**Computed electron affinity, minimum direct gap and ionisation energy in films that contain aluminium**

This table summarizes calculated values of electron affinity, minimum direct gap and ionisation energy for 8 films that contain aluminium. Each value comes from r2SCAN+D4, as implemented in VASP. Structural relaxation had been carried out beforehand with PBEsol, and these structures were used without change.

```
crystal,crystal structure,film,electron affinity (eV),minimum direct gap (eV),ionisation energy (eV)
AlGa4Sb5(11-20),R3m,8.7 Å,3.985,1.275,4.8
Al4C3(11-20),R-3m,8.3 Å,3.688,1.442,4.9
InAlSb2(11-20),P3m1,4.5 Å,3.716,1.671,5.4
Al3InN4(11-20),P3m1,8.0 Å,3.721,1.776,5.5
Al2GaInN4(010),Cm,8.1 Å,3.820,1.843,5.7
Al2AsP(11-20),R3m,5.9 Å,5.123,0.546,5.7
LiAlO2(11-20),R-3m,5.6 Å,2.060,4.133,6.2
Al2O3(0001),R-3c,8.7 Å,1.330,5.699,7.0
```

Crystals with a larger electron affinity tend to have a smaller minimum direct gap. Not every pair follows this pattern. Although Al2GaInN4(010) has a larger electron affinity than Al4C3(11-20), 3.820 eV versus 3.688 eV, its minimum direct gap of 1.843 eV is larger than that of Al4C3(11-20), which is 1.442 eV. At one end of the range stands Al2AsP(11-20), with an electron affinity of 5.123 eV, and at the other Al2O3(0001), with 1.330 eV.